### Computed shear modulus and volume per atom of crystals that contain chromium

For 11 crystals that contain chromium, the shear modulus and volume per atom were calculated with PET-OMat-S in UPET 0.3.1 and collected in the table below. The column of mean atomic mass was derived from the chemical formula alone and was not calculated.

| crystal | shear modulus (GPa) | volume per atom (Å³) | mean atomic mass (u) |
|---|---|---|---|
| CrNiP2 (P-3m1) | 71.0 | 12.55 | 43.2 |
| NbCrC (P2/m) | 107.0 | 12.04 | 52.3 |
| MnCrNi2As2 (Pmm2) | 26.1 | 13.31 | 62.4 |
| Mg2CrMoN4 (P-3m1) | 177.7 | 9.27 | 31.6 |
| NbCrW2AsP (Pm) | 111.8 | 15.19 | 103.1 |
| Cr3GeO8 (Pmmm) | 81.7 | 9.92 | 29.7 |
| CrMoN2 (P6_3/mmc) | 189.6 | 9.06 | 44.0 |
| CrTeO6 (P4mm) | 42.9 | 13.36 | 34.4 |
| CrFe3O6 (R3) | 88.8 | 10.52 | 31.6 |
| Li2CrTe2 (P-4m2) | 6.7 | 26.61 | 64.2 |
| CrMoN2 (Pmm2) | 148.0 | 9.17 | 44.0 |

Where the volume per atom was larger, the shear modulus was mostly lower. An example that did not follow was NbCrW2AsP against CrNiP2. The volume per atom was 15.19 Å³ for NbCrW2AsP and 12.55 Å³ for CrNiP2, yet the shear modulus of NbCrW2AsP (111.8 GPa) was higher than that of CrNiP2 (71.0 GPa). At the two ends of the range of shear modulus stood CrMoN2 (P6_3/mmc) with 189.6 GPa and Li2CrTe2 with 6.7 GPa.